The following table gives calculated minimum direct gap, ionisation energy and electron affinity for 8 films with (001) faces. The calculations used r2SCAN+rVV10 and were carried out in VASP. Before these calculations, all structures had been relaxed with PBEsol.

| crystal | crystal structure | film | minimum direct gap (eV) | ionisation energy (eV) | electron affinity (eV) |
|---|---|---|---|---|---|
| TaSeN(001) | P2_1/c | 11.2 Å | 0.45 | 5.837 | 5.542 |
| PbSe(001) | rock salt | 9.2 Å | 0.95 | 4.538 | 3.583 |
| Ge(001) | diamond | 10.0 Å, H-capped | 1.48 | 4.875 | 3.399 |
| CsI3(001) | Pnma | 10.1 Å | 2.16 | 6.156 | 4.009 |
| Bi2O3(001) | P-42_1c | 11.1 Å | 2.20 | 6.826 | 4.702 |
| Al2Ge2O7(001) | C2/c | 9.1 Å | 4.10 | 8.393 | 4.322 |
| LaTaO4(001) | P2_1/c | 11.5 Å | 4.38 | 5.915 | 1.575 |
| LiI(001) | – | 15 Å, Li at the surface | 5.09 | 6.261 | 1.206 |

- The minimum direct gap spans a range from 0.45 eV for TaSeN(001) up to 5.09 eV for LiI(001).
- Sorting by minimum direct gap and by ionisation energy gives broadly similar orders, since crystals with a larger minimum direct gap tend to have a higher ionisation energy.
- LaTaO4(001) and Bi2O3(001) go against this tendency. The minimum direct gap of LaTaO4(001) (4.38 eV) is larger than that of Bi2O3(001) (2.20 eV), yet its ionisation energy (5.915 eV) is lower than the ionisation energy of Bi2O3(001) (6.826 eV).
- The mean minimum direct gap is 3.56 eV among the 3 crystals that contain oxygen and 2.03 eV among those that do not.